Calculated values of distance to the site's neighbours and change in volume per atom across point defects in crystals that contain selenium

The table that follows reports the distance to the site's neighbours and change in volume per atom of 10 point defects in crystals that contain selenium, each calculated with rev-vdW-DF2 in VASP 6.6.1.

```
crystal    crystal structure                      defect  mean distance to neighbours (Å)  change in volume (%)
PdSe2                   Pa-3                    12.5% Co                            2.421                 −2.61
SnSe                    Pnma                    6.25% Al                            2.444                 −1.05
NbMoSe4                P-6m2                      25% Cl                            2.531                 −2.64
InSe                   P-6m2   P-doped, cell of 32 atoms                            2.533                 −1.26
WSe2                P6_3/mmc  Cu-doped, cell of 24 atoms                            2.535                  1.37
WMoTeSe3                P3m1   V-doped, cell of 24 atoms                            2.578                 −0.60
Sn4SeS7                 P3m1   P-doped, cell of 36 atoms                            2.610                 −0.81
Mo2Te3Se               P-3m1                    5.56% Bi                            2.891                  0.05
BiSbTe2Se               C2/m                      25% Br                            3.093                  0.77
Bi2Te2Se                P2/m                       25% I                            3.397                  2.47
```

The largest distance to the site's neighbours in the table belongs to Bi2Te2Se with 25% I (3.397 Å), and the smallest belongs to PdSe2 with 12.5% Co (2.421 Å). There is a broad tendency for the change in volume per atom to be larger in crystals whose distance to the site's neighbours is larger. Compare P-doped Sn4SeS7 with Cu-doped WSe2. The distance to the site's neighbours is larger for P-doped Sn4SeS7 (2.610 Å against 2.535 Å), but the change in volume per atom of P-doped Sn4SeS7 is smaller (−0.81 % against 1.37 %).